SevenNet calculations at the SevenNet-0 level gave the minimum optical phonon frequency and volume per atom of 14 crystals of space group C2/m shown in the table.

```
crystal     min. optical phonon at Γ (cm⁻¹)  volume per atom (Å³)
Bi4PIO4                              -43.97                 19.78
HfRuPb2O6                             22.71                 13.36
Hf5As5O2                              30.16                 17.66
Mg4Te2SeS                             55.94                 23.07
W2Si3Ge                               66.04                 14.14
Ta2NbAl9                              66.05                 16.02
HfNb5N6                               74.03                 11.10
TaNbAl6                               82.23                 16.04
Ti2NiSe2S2                            82.54                 17.16
Hf2TiWC4                              89.65                 11.39
Ti3Al2Ga                             118.15                 16.01
FeNi5O6                              120.92                  9.60
Zr6CN5                               131.11                 12.45
Al4GeO8                              153.58                 10.20
```

The volume per atom ranges from 9.60 Å³ for FeNi5O6 to 23.07 Å³ for Mg4Te2SeS. Crystals with a higher minimum optical phonon frequency mostly have a smaller volume per atom. One exception is Ti2NiSe2S2. Its minimum optical phonon frequency is higher than that of HfRuPb2O6 (82.54 cm⁻¹ against 22.71 cm⁻¹), but its volume per atom, 17.16 Å³, is larger than that of HfRuPb2O6, 13.36 Å³. Ti3Al2Ga and HfNb5N6 also deviate from the trend: Ti3Al2Ga has the higher minimum optical phonon frequency (118.15 cm⁻¹ against 74.03 cm⁻¹), but its volume per atom is larger (16.01 Å³ against 11.10 Å³). Negative entries in the phonon table represent imaginary frequencies, which show that the structure is not stable in the form given.